**Films that contain oxygen, calculated ionisation energy and minimum direct gap**

Below are ionisation energy and minimum direct gap of 9 films that contain oxygen, all computed with vdW-DF-C09 in SIESTA. All crystal structures had first been relaxed with r2SCAN.

| crystal | crystal structure | film | ionisation energy (eV) | minimum direct gap (eV) |
|---|---|---|---|---|
| Y2HfO5(001) | Cmcm | 16.1 Å | 4.3 | 3.6 |
| CaLaAlO4(100) | I4mm | 9.3 Å | 4.4 | 2.8 |
| MgO(11-20) | wurtzite | 9.9 Å | 5.5 | 3.2 |
| SrHfO3(100) | Pnma | 8.7 Å | 5.6 | 3.6 |
| LiInSi2O6(001) | C2/c | 10.1 Å | 6.0 | 1.5 |
| Li2TaNbO6(11-20) | R-3 | 10.3 Å | 6.9 | 3.1 |
| HfSnO4(010) | Pnc2 | 7.3 Å | 7.6 | 2.3 |
| HfSiO4(110) | I4_1/amd | 7.0 Å | 7.8 | 4.2 |
| TaAlO4(110) | I4_1md | 9.2 Å | 7.9 | 2.9 |

The ionisation energy does not follow the minimum direct gap in any clear way. Of all entries, HfSiO4(110) has the largest minimum direct gap (4.2 eV) and LiInSi2O6(001) the smallest (1.5 eV). Averaged over the 4 crystals that contain hafnium, the minimum direct gap is 3.4 eV. Over the remaining crystals it is 2.7 eV.